The table gives calculated values of the band gap and density for 9 crystals of space group R32 that contain oxygen. The calculations were done in VASP with r2SCAN.

| crystal | band gap (eV) | density (g/cm³) |
|---|---|---|
| RbZn2BH2O3 | 4.701 | 3.631 |
| CaHfAl2O6 | 4.534 | 6.274 |
| ZnSiO3 | 4.011 | 5.297 |
| CdSiO3 | 2.358 | 6.123 |
| LaSc2SbO6 | 1.343 | 5.650 |
| LaAl2AsO6 | 1.255 | 5.808 |
| TiAl2PbO6 | 0.968 | 6.529 |
| HgSiO3 | 0.597 | 8.598 |
| AlAg3O3 | 0.000 | 6.344 |

Among these crystals, the density is highest for HgSiO3 (8.598 g/cm³) and lowest for RbZn2BH2O3 (3.631 g/cm³). In most cases, a crystal with a larger band gap has a lower density.

CaHfAl2O6 departs from this tendency: its band gap is larger than that of LaSc2SbO6 (4.534 eV against 1.343 eV), yet its density is higher (6.274 g/cm³ against 5.650 g/cm³). The series ZnSiO3 5.297 g/cm³, CdSiO3 6.123 g/cm³, HgSiO3 8.598 g/cm³ changes only one element, which moves down a group of the periodic table. The density increases at each step.